The table below gives the defect formation energy and density of states near the Fermi level of 18 point defects in crystals that contain tin, calculated with PBEsol in VASP.

```
crystal,crystal structure,defect,defect formation energy (eV),DOS within 0.4 eV of the Fermi level (states/eV per atom)
SiGe4Sn,P3m1,"Sn-on-Ge antisite (next to 3 Ge and 1 Sn), cell of 24 atoms",0.1,0.08
Si2GeSnC2,P3m1,"Sn-on-C antisite (next to 3 Si and 1 Sn), cell of 24 atoms",0.5,0.13
Si4GeSnC4,R3m,"Ge-on-C antisite (site 3 of 4), cell of 30 atoms",3.5,0.16
Si7Sn,P3m1,"Si vacancy (site 1 of 7), cell of 31 atoms",3.1,0.17
Ba2TaSnO6,P4/mmm,"Ta-on-Sn antisite, cell of 40 atoms",-3.0,0.17
SiGe2Sn,P3m1,"Ge vacancy (next to 3 Ge and 1 Sn), cell of 35 atoms",2.1,0.18
Si3GeSn2,P3m1,"Ge interstitial, cell of 25 atoms",2.2,0.21
HfWSi4Sn2O16,P-4m2,"W-on-Si antisite (site 2 of 3), cell of 24 atoms",5.1,0.23
Sn4Te3S5,Cm,"Te-on-Sn antisite (site 1 of 3), cell of 24 atoms",0.9,0.23
GeSn,wurtzite,"Sn vacancy, cell of 35 atoms",2.4,0.25
InAg6Sn,P4/mmm,"In-on-Sn antisite, cell of 32 atoms",-0.2,0.31
Sn4Te3SeS4,R3m,"Sn-on-Te antisite, cell of 24 atoms",0.3,0.36
In3Au2Sn,R3m,"Sn-on-In antisite (site 2 of 3), cell of 24 atoms",0.2,0.36
La3Co4Sn13,Pm-3n,"Sn vacancy (12-fold site), cell of 39 atoms",0.2,0.40
PtSnTe4,P2/m,"C interstitial, cell of 25 atoms",3.8,0.42
Zr2SnC,P6_3/mmc,"Sn vacancy, cell of 31 atoms",2.7,0.45
SnBi,Imm2,"Sn vacancy, +2.4% biaxial strain in the (100) plane, cell of 31 atoms",0.7,0.55
Ta6GeSn,Pm-3,"Ta-on-Sn antisite, cell of 32 atoms",-0.3,0.85
```

In this table the defect formation energy and the density of states near the Fermi level vary without any obvious connection to one another. In terms of defect formation energy, the W-on-Si antisite in HfWSi4Sn2O16 (5.1 eV) and the Ta-on-Sn antisite in Ba2TaSnO6 (-3.0 eV) mark the two ends of the range. All defects are taken as neutral, with energies referred to exchange of atoms with the pure elements.